Calculated maximum atomic spin moment and density of states near the Fermi level for 10 point defects in crystals that contain iron are tabulated here. Method: PBEsol, program: VASP 6.6.1.

| crystal | crystal structure | defect | max. spin moment of an atom (μB) | DOS within 0.4 eV of the Fermi level (states/eV per atom) |
|---|---|---|---|---|
| MnFe2 | CdI2 type | 11.1% Al | 1.34 | 1.4 |
| FeN | I-4m2 | H interstitial, +2.4% biaxial strain in the (001) plane, cell of 33 atoms | 1.74 | 0.5 |
| AlGaFe3 | R-3m | 16.7% Cd | 1.90 | 0.8 |
| FeCo5 | P-6m2 | 20% Al | 2.27 | 1.1 |
| Fe2Ni | CdI2 type | Co-doped, cell of 27 atoms | 2.40 | 1.3 |
| FeCo | Cmmm | Fe vacancy, cell of 31 atoms | 2.64 | 1.0 |
| MnAlFeAu | F-43m | Au vacancy, cell of 31 atoms | 3.09 | 0.7 |
| MnFeNi6 | P4/mmm | 16.7% Li, −2% biaxial strain in the (001) plane | 3.38 | 0.8 |
| MnFe2Ni5Pd4 | Pmm2 | 10% Co | 3.45 | 0.9 |
| MnFeNi3Pd3 | P-4m2 | Mn vacancy, cell of 31 atoms | 3.69 | 0.8 |

Across these entries the density of states near the Fermi level and the maximum atomic spin moment vary without a clear pattern between them. Of all entries, MnFe2 with 11.1% Al has the highest density of states near the Fermi level at 1.4 states/eV per atom, while the H interstitial in FeN has the lowest at 0.5 states/eV per atom.